This table covers 9 crystals of space group P1. For each of them it gives the band gap and density. The values come from PBE calculations run in the unnamed plane-wave code.

| crystal | band gap (eV) | density (g/cm³) |
|---|---|---|
| TaNbAl2N4O2 | 2.9 | 4.17 |
| Al3Ga2InAs6 | 0.7 | 4.44 |
| AlGa4Sb3AsP | 0.2 | 4.85 |
| AlGa4In7As12 | 0.0 | 5.14 |
| ZrHfTi2N4O2 | 1.7 | 6.41 |
| Co2Ni2SiGe3 | 0.0 | 7.63 |
| Sc2Nb2AgAu | 0.0 | 8.22 |
| SiPb11 | 0.0 | 10.36 |
| Fe2NiPdPt2 | 0.0 | 13.35 |

No crystal in the table exceeds the density of Fe2NiPdPt2, which is 13.35 g/cm³. None falls below that of TaNbAl2N4O2, which is 4.17 g/cm³. Where the band gap is larger, the density is mostly lower. ZrHfTi2N4O2 and AlGa4Sb3AsP go against this tendency. ZrHfTi2N4O2 has the larger band gap, 1.7 eV against 0.2 eV. Yet its density is higher, 6.41 g/cm³ against 4.85 g/cm³.